### Calculated density and volume per atom of crystals that contain antimony

For 11 crystals that contain antimony, the density and volume per atom come from calculations with LDA in CP2K. The table collects them. The volumes here come from LDA, which usually underestimates them slightly. The densities are therefore slightly too high.

```
crystal     structure  density (g/cm³)  volume per atom (Å³)
Ca4GaSb          R-3m              3.1                  31.4
Al2InBSb4        P3m1              5.2                  26.9
AlBSb2           P3m1              5.2                  22.7
Ga4SbAs2P       P-42m              5.3                  22.9
Ga6SbAs5         P3m1              5.5                  23.2
Ga4SbAs3         Amm2              5.5                  23.6
Ga6Sb5As           Cm              5.7                  26.8
GaIn2Sb3         Imm2              5.8                  31.7
GaB3Sb4         P-43m              6.2                  19.8
InGe2SbTe5       P3m1              6.6                  28.3
CuSb4            Ccce              7.6                  24.2
```

Across these crystals, the volume per atom says little about the density. Density is the mean atomic mass divided by the volume per atom. With mass in u and volume in Å³, multiply by 1.6605 to get g/cm³.

Ca4GaSb and GaIn2Sb3 are close in volume per atom, at 31.4 Å³ and 31.7 Å³. In density they are far apart, at 3.1 g/cm³ and 5.8 g/cm³. At the top of the range in density is CuSb4, with 7.6 g/cm³. At the bottom is Ca4GaSb, with 3.1 g/cm³.